Calculated band gap, ionisation energy and electron affinity of sheets that contain sulfur

Calculations with LDA in SIESTA provided the band gap, ionisation energy and electron affinity for the 10 sheets that contain sulfur in the following table. The crystal structures were relaxed with r2SCAN+D3(BJ) before these calculations.

\begin{tabular}{lrrrr}
\hline
crystal & form & band gap (eV) & ionisation energy (eV) & electron affinity (eV) \\
\hline
GaS & 4 layers & 1.74 & 5.694 & 3.9 \\
InSb2S4Cl & single layer & 1.41 & 6.183 & 4.8 \\
ZrS2 & 3 layers & 0.96 & 6.472 & 5.5 \\
Mo2Se3S & 2 layers & 0.99 & 5.149 & 4.2 \\
Zr2PtSnS8 & single layer & 0.82 & 6.541 & 5.7 \\
TiZnAs2S8 & 2 layers & 0.28 & 5.833 & 5.6 \\
Sb2S3 & 2 layers & 1.16 & 5.647 & 4.5 \\
WSeS & 4 layers & 1.09 & 5.217 & 4.1 \\
Zr2HfSnS8 & 2 layers & 0.73 & 6.550 & 5.8 \\
Pt2Sn3S10 & 2 layers & 1.42 & 6.517 & 5.1 \\
\hline
\end{tabular}

For band gap, the extremes are GaS with 1.74 eV and TiZnAs2S8 with 0.28 eV. In general, a larger electron affinity goes with a smaller band gap in this table, though not in every case.

This does not hold for Pt2Sn3S10 and Mo2Se3S. The electron affinity of Pt2Sn3S10 is larger (5.1 eV against 4.2 eV), while its band gap is larger (1.42 eV against 0.99 eV). An exception of the same kind is InSb2S4Cl compared with WSeS. Here InSb2S4Cl has the larger electron affinity (4.8 eV against 4.1 eV for WSeS), and its band gap is nevertheless larger (1.41 eV against 1.09 eV).